## Calculated volume per atom, shear modulus, Poisson's ratio and product of resistivity and mean free path for crystals of two elements

The table below lists the volume per atom, shear modulus, Poisson's ratio and product of resistivity and mean free path of 12 crystals of two elements. All values were calculated with PBEsol in VASP.

| crystal | structure | volume per atom (Å³) | shear modulus (GPa) | Poisson's ratio | resistivity × mean free path (×10⁻¹⁶ Ω m²) |
|---|---|---|---|---|---|
| Ta2Be | I4/mcm | 14.5 | 115 | 0.2561 | 10.40 |
| Pt3Ru | Cu3Au type | 14.6 | 122 | 0.3233 | 4.34 |
| AgRu3 | I4/mmm | 14.0 | 132 | 0.2934 | 5.75 |
| ZnIn | C2/m | 20.1 | 18 | 0.3536 | 7.35 |
| CoN | zinc blende | 9.2 | 55 | 0.4082 | 4.78 |
| PdRu3 | Cu3Au type | 13.6 | 178 | 0.2592 | 4.12 |
| TaAs2 | I4/mmm | 16.4 | 92 | 0.2577 | 7.50 |
| LiAg3 | Cu3Au type | 15.9 | 30 | 0.3422 | 9.16 |
| TaV3 | Fm-3m | 14.2 | 40 | 0.4052 | 3.78 |
| TiCu2 | P6/mmm | 12.8 | 64 | 0.3152 | 8.49 |
| ReB2 | P6_3/mmc | 9.0 | 286 | 0.1870 | 10.86 |
| KLi | CsCl type | 44.5 | 2 | 0.3390 | 18.98 |

The Poisson's ratio spans a range from 0.1870 for ReB2 up to 0.4082 for CoN. These are the lowest and highest values in the table. As a rule, crystals with a higher shear modulus have a lower Poisson's ratio, though the rule does not hold in every case. CoN does not follow this pattern. Its shear modulus of 55 GPa is higher than the 2 GPa of KLi, yet its Poisson's ratio, 0.4082, is higher than that of KLi (0.3390). We find another exception in Pt3Ru and TaAs2. Although the shear modulus is higher for Pt3Ru (122 GPa) than for TaAs2 (92 GPa), the Poisson's ratio of Pt3Ru, 0.3233, is higher than that of TaAs2, which is 0.2577.